For 8 crystals that contain selenium, the formation energy and longitudinal speed of sound were calculated with r2SCAN, using the unnamed plane-wave code, and are listed below.

| crystal | structure | formation energy (eV/atom) | longitudinal speed of sound (km/s) |
|---|---|---|---|
| Hg4SeS3 | Cm | -0.228 | 3.1 |
| Zn2TeSe | P-4m2 | -0.684 | 4.1 |
| Sn2SeS3 | R-3m | -0.488 | 4.2 |
| InCuSeS | Cc | -0.607 | 4.4 |
| ZnCu2SnSe2S2 | Fmm2 | -0.524 | 4.6 |
| BeSeO4 | I-4 | -1.429 | 4.7 |
| Zr3Te2Se | Cmcm | -1.094 | 5.0 |
| Be3CdSeS3 | R3m | -0.939 | 6.0 |

The longitudinal speed of sound and the formation energy tend to move in opposite directions: where the longitudinal speed of sound is higher, the formation energy is mostly lower. ZnCu2SnSe2S2 and Zn2TeSe depart from this tendency. The longitudinal speed of sound of ZnCu2SnSe2S2 is higher (4.6 km/s against 4.1 km/s), but its formation energy is higher (-0.524 eV/atom against -0.684 eV/atom). The 5 crystals that contain sulfur have a mean formation energy of -0.557 eV/atom, the others a mean of -1.069 eV/atom. Some of these crystals exist only on paper. Calculations like these do not show which of them can be made.